## Table of formation energy, density, minimum direct gap and mean nearest-neighbour distance for crystals of space group Pnma

The table below lists the formation energy, density, minimum direct gap and mean nearest-neighbour distance of 17 crystals of space group Pnma, calculated with PBE in GPAW.

\begin{tabular}{lrrrr}
\hline
crystal & formation energy (eV/atom) & density (g/cm³) & minimum direct gap (eV) & mean nearest-neighbour distance (Å) \\
\hline
ScHO2 & -2.6100 & 3.216 & 4.7 & 1.462 \\
YHO2 & -2.6479 & 4.149 & 4.8 & 1.501 \\
SrSnO3 & -2.2098 & 6.174 & 1.8 & 2.175 \\
PbZrO3 & -2.4779 & 8.035 & 2.7 & 2.204 \\
InBiO3 & -1.3340 & 8.726 & 2.5 & 2.207 \\
CaH2 & -0.5573 & 1.962 & 3.7 & 2.291 \\
SiGe & 0.0346 & 3.792 & 0.3 & 2.403 \\
SnAs2S4 & -0.2059 & 4.013 & 0.8 & 2.417 \\
CsAlBr4 & -1.5647 & 3.179 & 4.2 & 2.590 \\
KCdCl3 & -1.5066 & 3.159 & 3.7 & 2.734 \\
Bi2Se3 & -0.3612 & 7.181 & 0.9 & 2.795 \\
Na2Te & -0.9081 & 3.207 & 1.6 & 3.123 \\
SrBr2 & -2.2523 & 3.776 & 4.4 & 3.125 \\
CsI3 & -1.0040 & 3.983 & 1.9 & 3.199 \\
Sr2Ge & -0.5274 & 4.002 & 0.4 & 3.230 \\
KNaTe & -1.0096 & 3.034 & 2.0 & 3.286 \\
CsPbI3 & -1.1818 & 4.938 & 2.5 & 3.365 \\
\hline
\end{tabular}

In most cases, the crystals whose minimum direct gap is larger are those whose formation energy is lower. Not every pair fits. Take CaH2 (minimum direct gap 3.7 eV, formation energy -0.5573 eV/atom) and SrSnO3 (minimum direct gap 1.8 eV, formation energy -2.2098 eV/atom): CaH2 has the larger minimum direct gap, yet its formation energy is higher.

Among the crystals in the table, 5 contain oxygen. Their mean formation energy is -2.2559 eV/atom, compared with -0.9204 eV/atom for all others. The highest formation energy in the table belongs to SiGe and the lowest formation energy to YHO2.